The Fermi velocity and density of states near the Fermi level given below for 12 crystals that contain zirconium were obtained from LDA calculations performed with SIESTA. Prior to these calculations, the geometries were optimised with r2SCAN. Unlike the other columns, the mean atomic mass is obtained from the formula alone and not from the calculations.

```
crystal  structure  mean atomic mass (u)  mean Fermi velocity (×10⁵ m/s)  DOS within 0.2 eV of the Fermi level (states/eV per atom)
ZrTiN2       P-6m2                  41.8                            4.18                                                      0.287
ZrTiN2        R-3m                  41.8                            6.72                                                      0.397
ZrVN2         R-3m                  42.5                            4.32                                                      0.500
ZrVN2       P4/mmm                  42.5                            3.80                                                      0.800
YZrN2         R-3m                  52.0                            8.32                                                      0.237
ZrN      rock salt                  52.6                           10.44                                                      0.327
ZrMoN2        R-3m                  53.8                            4.86                                                      0.534
ZrNbFe2       Amm2                  74.0                            2.28                                                      1.185
ZrNbNi2         Pm                  75.4                            1.88                                                      1.103
ZrNbIr2       Amm2                 142.1                            3.79                                                      0.667
ZrNbPt2       Amm2                 143.6                            3.72                                                      0.584
ZrAu2       I4/mmm                 161.7                            2.43                                                      0.582
```

The values of Fermi velocity span the interval between 1.88 ×10⁵ m/s, for ZrNbNi2, and 10.44 ×10⁵ m/s, for ZrN. In most cases, a crystal whose density of states near the Fermi level is higher has a Fermi velocity that is lower.

A comparison of ZrVN2 (P4/mmm) and ZrAu2 runs against this tendency. ZrVN2 (P4/mmm) has the higher density of states near the Fermi level of the two (0.800 states/eV per atom against 0.582 states/eV per atom), while its Fermi velocity (3.80 ×10⁵ m/s) is higher than that of ZrAu2 (2.43 ×10⁵ m/s). Of the crystals listed, 7 contain nitrogen. Their Fermi velocity averages 6.09 ×10⁵ m/s, whereas the remaining crystals average 2.82 ×10⁵ m/s.